### Computed electron affinity and ionisation energy for a set of single layers

This data set lists the electron affinity and ionisation energy of 10 single layers, all calculated with LDA in GPAW 26.7.0. The geometries come from an earlier relaxation with PBE+D3(BJ) and were kept as they were for the present calculations.

| crystal | electron affinity (eV) | ionisation energy (eV) |
|---|---|---|
| PtS2 | 4.8 | 6.6 |
| ZrHf3S8 | 5.6 | 6.5 |
| PtSe2 | 4.6 | 5.9 |
| MgSe3N | 5.6 | 5.7 |
| Ta2ZnS4 | 5.5 | 5.6 |
| WSeS | 3.9 | 5.6 |
| SbAsTe2S | 4.3 | 5.1 |
| WMoTe4 | 3.9 | 5.0 |
| Ga5InTe6 | 3.6 | 5.0 |
| PtTe2 | 4.1 | 4.8 |

The electron affinities and ionisation energies in the table broadly rise together, so that a crystal with a larger electron affinity usually also has a higher ionisation energy. An example that runs the other way is MgSe3N, whose electron affinity of 5.6 eV is larger than the 4.8 eV of PtS2, while its ionisation energy, 5.7 eV, is lower than the 6.6 eV found for PtS2. The ionisation energy ranges from 4.8 eV for PtTe2 up to 6.6 eV for PtS2.